# Effective electron mass and effective hole mass of crystals of space group R3m

This table gives calculated effective electron mass and effective hole mass for 14 crystals of space group R3m. The method is LDA, and the calculations were done in CP2K. The crystal structures were relaxed beforehand with r2SCAN. The mean atomic mass is taken from the formula of each crystal. It is not a result of the calculations.

<table>
<tr><th>crystal</th><th>electron mass (mₑ)</th><th>hole mass (mₑ)</th><th>mean atomic mass (u)</th></tr>
<tr><td>Sc5B2N7</td><td>2.15</td><td>4.599</td><td>24.6</td></tr>
<tr><td>ZrTiPb2O6</td><td>1.31</td><td>0.621</td><td>64.9</td></tr>
<tr><td>ScAlMgO4</td><td>0.43</td><td>1.959</td><td>22.9</td></tr>
<tr><td>Al7As6P</td><td>0.38</td><td>0.255</td><td>47.8</td></tr>
<tr><td>SiC</td><td>0.38</td><td>0.646</td><td>20.0</td></tr>
<tr><td>Al3GaInP5</td><td>0.35</td><td>0.308</td><td>42.0</td></tr>
<tr><td>AlGa4P5</td><td>0.34</td><td>0.213</td><td>46.1</td></tr>
<tr><td>Al3Ga2P5</td><td>0.34</td><td>0.264</td><td>37.5</td></tr>
<tr><td>ScZnInO4</td><td>0.25</td><td>1.903</td><td>41.3</td></tr>
<tr><td>Zn3AlInO6</td><td>0.17</td><td>0.721</td><td>39.4</td></tr>
<tr><td>Zn3GaInO6</td><td>0.11</td><td>0.508</td><td>43.3</td></tr>
<tr><td>AlGa2In2P5</td><td>0.08</td><td>0.199</td><td>55.1</td></tr>
<tr><td>Zn2Cd2HgS5</td><td>0.07</td><td>0.221</td><td>71.6</td></tr>
<tr><td>Ga7As5P2</td><td>0.04</td><td>0.087</td><td>66.0</td></tr>
</table>

The effective hole mass ranges from 0.087 mₑ for Ga7As5P2 to 4.599 mₑ for Sc5B2N7. Crystals with a larger effective hole mass tend to have a lower mean atomic mass.

ZrTiPb2O6 and AlGa4P5 go against this. Although ZrTiPb2O6 has the larger effective hole mass of the two (0.621 mₑ and 0.213 mₑ), its mean atomic mass of 64.9 u is higher than the 46.1 u of AlGa4P5. Sc5B2N7 and SiC form a further exception. For Sc5B2N7 the effective hole mass is 4.599 mₑ and for SiC it is 0.646 mₑ, so Sc5B2N7 has the larger effective hole mass. Even so, the mean atomic mass of Sc5B2N7, 24.6 u, is higher than that of SiC, 20.0 u. Splitting the table helps here. The 3 crystals that contain scandium have a mean effective hole mass of 2.820 mₑ, the others one of 0.368 mₑ.